# Shear modulus and formation energy of crystals of space group C2/m

Here we look at 10 crystals of space group C2/m. Their shear modulus and formation energy were calculated with PBEsol, using the unnamed plane-wave code, and are given in the table.

| crystal | shear modulus (GPa) | formation energy (eV/atom) |
|---|---|---|
| Sn5PbS6 | 32.39 | -0.4864 |
| W2S3O3 | 30.75 | -1.1009 |
| EuGaO3 | 49.44 | -2.4389 |
| In5Ag2 | 5.03 | 0.0413 |
| TaAg5 | 46.00 | 0.1812 |
| Sc6GaN7 | 147.98 | -1.7708 |
| Ba3MoO6 | 21.70 | -2.6376 |
| Zr3TiNb2N6 | 162.64 | -1.6492 |
| BaSrRh4Ge4 | 54.71 | -0.7803 |
| Lu2Pb2O7 | 23.76 | -1.9973 |

TaAg5 comes out with the highest formation energy in the table, 0.1812 eV/atom, while Ba3MoO6 has the lowest, -2.6376 eV/atom. In this table we could not see any clear relation between the formation energy and the shear modulus.